Listed below are 12 crystals that contain oxygen with their mean nearest-neighbour distance and density. The values were calculated in UPET at the PET-OMAD-S level. The mean atomic mass was obtained from the formula of each crystal, not from the calculations.

| crystal | mean nearest-neighbour distance (Å) | density (g/cm³) | mean atomic mass (u) |
|---|---|---|---|
| HfAl2PbO6 (P4/mmm) | 1.98 | 8.82 | 53.6 |
| Cd2SnO4 (Imma) | 2.12 | 6.91 | 58.2 |
| HfSiO4 (I4_1md) | 1.81 | 7.40 | 45.1 |
| RbTaO3 (C2/m) | 2.09 | 6.32 | 62.9 |
| Ta3MoO6 (R3) | 2.08 | 11.00 | 73.5 |
| ZrHfO4 (Pmmn) | 2.06 | 8.41 | 55.6 |
| BaSrHfSnO6 (Pmmm) | 2.22 | 7.41 | 61.8 |
| Ba2SnPbO6 (P4/mmm) | 2.25 | 7.73 | 69.7 |
| NaLi2Co3O6 (C2/m) | 1.95 | 5.07 | 25.8 |
| TiSnO4 (Pnc2) | 1.91 | 5.75 | 38.4 |
| TaInAg2O5 (P4mm) | 2.08 | 7.66 | 65.7 |
| LaVO4 (I4_1/a) | 1.85 | 5.18 | 42.3 |

Where the mean nearest-neighbour distance was larger, the mean atomic mass was usually higher too. The tendency did not hold for BaSrHfSnO6 and Ta3MoO6. BaSrHfSnO6 had a mean nearest-neighbour distance of 2.22 Å and a mean atomic mass of 61.8 u, while Ta3MoO6 had 2.08 Å and 73.5 u, so the larger mean nearest-neighbour distance came with the lower mean atomic mass. The mean nearest-neighbour distance ranged from 1.81 Å for HfSiO4 to 2.25 Å for Ba2SnPbO6.

These calculations did not establish that all of the crystals can be made. Some of them have been described only on paper.